Here we look at 10 films with (110) faces. For each one, the table gives the electron affinity and minimum direct gap as calculated with PBE+D3 using SIESTA 5.4.2. These calculations start from structures that had already been relaxed with PBEsol.

| crystal | crystal structure | film | electron affinity (eV) | minimum direct gap (eV) |
|---|---|---|---|---|
| Cs2InAgF6(110) | Fm-3m | 12.7 Å | 3.53 | 2.3 |
| AlAs(110) | zinc blende | 18.1 Å | 4.28 | 1.5 |
| NaAgO(110) | I4/mmm | 13.2 Å | 2.31 | 1.5 |
| Ag3IBr2(110) | I4/mmm | 11.6 Å | 3.89 | 1.7 |
| MgO(110) | rock salt | 11.9 Å | 2.16 | 2.2 |
| Rb2Se3(110) | Cmc2_1 | 18.7 Å | 2.77 | 0.8 |
| MgZnO2(110) | P4/mmm | 8.5 Å | 2.95 | 2.8 |
| SiO2(110) | rutile | 8.9 Å | 4.37 | 3.4 |
| CsSrCl3(110) | Cmcm | 8.3 Å | 1.54 | 5.1 |
| AlSb(110) | zinc blende | 8.7 Å | 3.98 | 1.3 |

Within this table, knowing the minimum direct gap of a crystal does not help to predict its electron affinity in any clear way. Among these crystals, SiO2(110) has the largest electron affinity (4.37 eV). The smallest value, 1.54 eV, is found for CsSrCl3(110).